Crystals of space group R3m: band gaps

Calculations with HSE06 in the unnamed code gave the band gaps of 12 crystals of space group R3m. The table below shows the results. Before the calculations, all structures were relaxed with PBE. The column for mean atomic mass is taken from the formula of each crystal. It is not a calculated result.

| crystal | mean atomic mass (u) | band gap (eV) |
|---|---|---|
| Mg4SiSn3N8 | 37.09 | 0.9 |
| Si9Ge | 32.54 | 1.1 |
| TiZnCO | 35.31 | 0.9 |
| Si4SnC5 | 29.11 | 1.6 |
| LiAgO | 43.60 | 0.0 |
| Si4GeC5 | 24.50 | 2.6 |
| Ge2SnN4 | 45.71 | 1.9 |
| Ga4SbAsP2 | 67.19 | 0.2 |
| Al4SbAsP2 | 45.82 | 1.0 |
| KLiNb2O6 | 32.78 | 2.1 |
| In4SbAsP2 | 89.74 | 0.0 |
| Si2GeN4 | 26.40 | 3.8 |

The mean atomic mass and the band gap tend to move in opposite directions. A higher mean atomic mass usually goes with a smaller band gap. Ge2SnN4 goes against this tendency when set beside TiZnCO. Its mean atomic mass is higher (45.71 u against 35.31 u). Its band gap is larger (1.9 eV against 0.9 eV). The table holds 4 crystals that contain germanium. The mean band gap is 2.4 eV for these and 0.8 eV for the rest.